The values in the table were obtained from MACE-MPA-0 calculations in MACE and cover the defect formation energy and outward shift of the neighbours of 7 point defects in crystals that contain aluminium.

```
crystal    crystal structure                                               defect  defect formation energy (eV)  mean outward shift of neighbours (Å)
Al5GaSb6                  Cm           Sb vacancy (site 4 of 6), cell of 35 atoms                           3.0                                  -0.6
Ta3Al5                P4/mmm           Ta vacancy (site 3 of 3), cell of 31 atoms                           0.4                                  -0.1
Al2AsP                  P3m1           Al vacancy (site 5 of 6), cell of 47 atoms                           4.2                                  -0.2
Al8CuPtW2             P4/mmm  W vacancy (next to 8 Al and 2 Pt), cell of 23 atoms                           0.9                                   0.0
AlIn3PN3                P3m1                          P vacancy, cell of 31 atoms                          -0.2                                  -0.1
Al2BAs3                 P3m1           Al vacancy (site 1 of 2), cell of 23 atoms                           2.2                                  -0.3
Al2PN                    R3m                          P vacancy, cell of 27 atoms                           1.7                                  -0.2
```

On the whole, the outward shift of the neighbours was smaller where the defect formation energy was higher, although the tendency was not strict. The Al vacancy in Al2AsP did not follow this tendency. Its defect formation energy was higher than that of the Al vacancy in Al2BAs3 (4.2 eV against 2.2 eV), yet its outward shift of the neighbours was larger, at -0.2 Å against -0.3 Å. The largest outward shift of the neighbours in the table was found for the W vacancy in Al8CuPtW2 (0.0 Å), the smallest outward shift of the neighbours for the Sb vacancy in Al5GaSb6 (-0.6 Å). The defect energies were for neutral defects, with atoms added or removed by exchange with the pure elements.